Band gap, formation energy, effective electron mass and mean nearest-neighbour distance of crystals that contain chlorine: Calculated Values

This table covers 9 crystals that contain chlorine. Their band gap, formation energy, effective electron mass and mean nearest-neighbour distance come from LDA calculations run in CP2K 2026.2.

| crystal | structure | band gap (eV) | formation energy (eV/atom) | electron mass (mₑ) | mean nearest-neighbour distance (Å) |
|---|---|---|---|---|---|
| ZrNCl | R-3m | 1.7 | -2.247 | 0.85 | 2.31 |
| Bi4NClO4 | C2/m | 0.5 | -0.822 | 0.28 | 2.30 |
| CsMgCl3 | R-3m | 4.7 | -2.163 | 0.41 | 2.69 |
| Mg2ZnCl6 | C2/m | 4.4 | -1.785 | 0.37 | 2.45 |
| Rb2CaSnBrCl5 | Amm2 | 2.5 | -1.964 | 0.58 | 2.81 |
| CsRbScTlCl6 | F-43m | 3.0 | -2.087 | 1.20 | 2.75 |
| Rb2Sn2BrCl5 | Cmmm | 0.4 | -1.517 | 0.10 | 2.86 |
| Rb2CdCl2F2 | P4/mmm | 3.2 | -2.222 | 0.47 | 2.52 |
| ZnCdBr2Cl2 | Cm | 2.9 | -1.218 | 0.27 | 2.52 |

The effective electron mass ranges from 0.10 mₑ for Rb2Sn2BrCl5 to 1.20 mₑ for CsRbScTlCl6. Crystals with a higher formation energy mostly have a smaller effective electron mass. Bi4NClO4 and Rb2Sn2BrCl5 run against this tendency: Bi4NClO4 has the higher formation energy (-0.822 eV/atom against -1.517 eV/atom), yet its effective electron mass is larger, 0.28 mₑ against 0.10 mₑ.